**Calculated band gaps of crystals of space group Cm**

I run PBEsol calculations in the unnamed plane-wave code for 6 crystals of space group Cm, and the table shows the resulting band gaps. The column with the mean atomic mass needs no calculation beyond the formula.

```json
[
  {"crystal": "TiAl3", "mean atomic mass (u)": 32.20, "band gap (eV)": 0.00},
  {"crystal": "Bi4Te3", "mean atomic mass (u)": 174.10, "band gap (eV)": 0.25},
  {"crystal": "MgO", "mean atomic mass (u)": 20.15, "band gap (eV)": 2.87},
  {"crystal": "TiC", "mean atomic mass (u)": 29.94, "band gap (eV)": 0.00},
  {"crystal": "W3Si2", "mean atomic mass (u)": 121.54, "band gap (eV)": 0.00},
  {"crystal": "KI", "mean atomic mass (u)": 83.00, "band gap (eV)": 3.82}
]
```

Sorting by band gap does not bring the mean atomic mass into any clear order in this set.